Let me start with what is in the table: 10 crystals of space group P4mm that contain ruthenium and their elastic constant C44, transverse speed of sound and lattice parameter a, each value from a MACE 0.3.16 calculation with MACE-MPA-0.

| crystal | C44 (GPa) | transverse speed of sound (km/s) | a (Å) |
|---|---|---|---|
| MnNi9PtRu | 123 | 3.027 | 3.6172 |
| TaNbRu3W | 51 | 2.317 | 2.9693 |
| Al3NiIrRu | 110 | 3.437 | 3.0022 |
| TiCuRuW | 86 | 2.460 | 3.1343 |
| CoNiPtRu | 130 | 2.856 | 2.6559 |
| TaCo3Ru3W | 163 | 3.141 | 3.8008 |
| CuPtRuMo9 | 53 | 1.729 | 3.9710 |
| ZrTaNbRu3 | 37 | 2.091 | 3.1342 |
| Al7NiPt2Ru4 | 99 | 3.211 | 3.0345 |
| NiRuSiGe | 23 | 2.120 | 2.9603 |

If we look down the transverse speed of sound column, Al3NiIrRu has the highest transverse speed of sound, 3.437 km/s, while CuPtRuMo9 has the lowest transverse speed of sound, 1.729 km/s. There's a trend here: go to a higher elastic constant C44 and the transverse speed of sound tends to be higher too. One exception is CoNiPtRu against Al7NiPt2Ru4: CoNiPtRu has the higher elastic constant C44 (130 GPa against 99 GPa), yet its transverse speed of sound is lower, 2.856 km/s against 3.211 km/s. If we take just the 5 crystals that contain nickel, their transverse speed of sound averages 2.930 km/s, against 2.348 km/s for the other crystals.